**The degree of spin polarisation near the Fermi level and Fermi velocity of crystals that contain cobalt**

For a first look at crystals that contain cobalt, the table shows the degree of spin polarisation near the Fermi level and Fermi velocity of 9 of them, as calculated with RPBE in VASP. Keep in mind that the structures were first relaxed with PBE, and only then were the values calculated with another method. The mean atomic mass is worked out from the formula, not from the calculations.

| crystal | structure | degree of spin polarisation (%) | mean Fermi velocity (×10⁵ m/s) | mean atomic mass (u) |
|---|---|---|---|---|
| CoRh | WC type | 28 | 3.7 | 80.9 |
| Zn2CoMo | P4/mmm | 51 | 2.7 | 71.4 |
| Co2Rh | CdI2 type | 53 | 3.2 | 73.6 |
| InCoCu | P3m1 | 56 | 2.9 | 79.1 |
| Co2PdPt | Pmmm | 71 | 2.9 | 104.8 |
| CoAg | WC type | 68 | 3.6 | 83.4 |
| CoPd | CsCl type | 88 | 2.5 | 82.7 |
| CoCu3 | R-3m | 48 | 4.5 | 62.4 |
| CoPd | R-3m | 76 | 3.4 | 82.7 |

The degree of spin polarisation near the Fermi level runs from 28 % for CoRh up to 88 % for CoPd (CsCl type). As a general tendency, the mean atomic mass is higher where the degree of spin polarisation near the Fermi level is higher. Here is one case that does not fit: the degree of spin polarisation near the Fermi level is 51 % for Zn2CoMo and 28 % for CoRh, while the mean atomic mass is 71.4 u for Zn2CoMo and 80.9 u for CoRh, so Zn2CoMo has the lower mean atomic mass of the two. We can split the table into two groups: 3 crystals that contain palladium, with a mean degree of spin polarisation near the Fermi level of 78 %, and the rest, with a mean of 51 %.